For 12 point defects in crystals that contain copper we calculated the change in volume per atom and distance to the site's neighbours with r2SCAN in the unnamed code. The values are set out in the following table.

```
crystal     crystal structure                      defect  change in volume (%)  mean distance to neighbours (Å)
Cu2ZnSnSe4              I-42m   Y-doped, cell of 32 atoms                   1.0                             2.71
CaCuO2                 P4/mmm   N-doped, cell of 32 atoms                   0.3                             1.87
Al2Cu                  I4/mcm                    6.25% Mg                   1.8                             2.65
CuPt                     R-3m  Au-doped, cell of 32 atoms                   0.5                             2.71
AlCuS2                  I-42d  Pb-doped, cell of 32 atoms                   3.5                             2.65
Cu3AsS4                 I-42m  Si-doped, cell of 32 atoms                  −1.0                             2.15
Ba2CuO3                  Immm   S-doped, cell of 30 atoms                   4.2                             2.27
Cu2ZnSnS4                 I-4   Y-doped, cell of 32 atoms                   1.1                             2.59
Cu                        fcc  As-doped, cell of 27 atoms                   1.6                             2.57
Cu2O                    Pn-3m  Re-doped, cell of 24 atoms                   0.9                             1.89
KCu4S3                 P4/mmm   Y-doped, cell of 32 atoms                  −2.7                             3.56
HfCu2P2                 P-3m1  Ta-doped, cell of 30 atoms                  −0.9                             2.61
```

Comparing change in volume per atom with distance to the site's neighbours across the table shows no obvious pattern. The largest change in volume per atom belongs to S-doped Ba2CuO3 (4.2 %) and the smallest to Y-doped KCu4S3 (−2.7 %).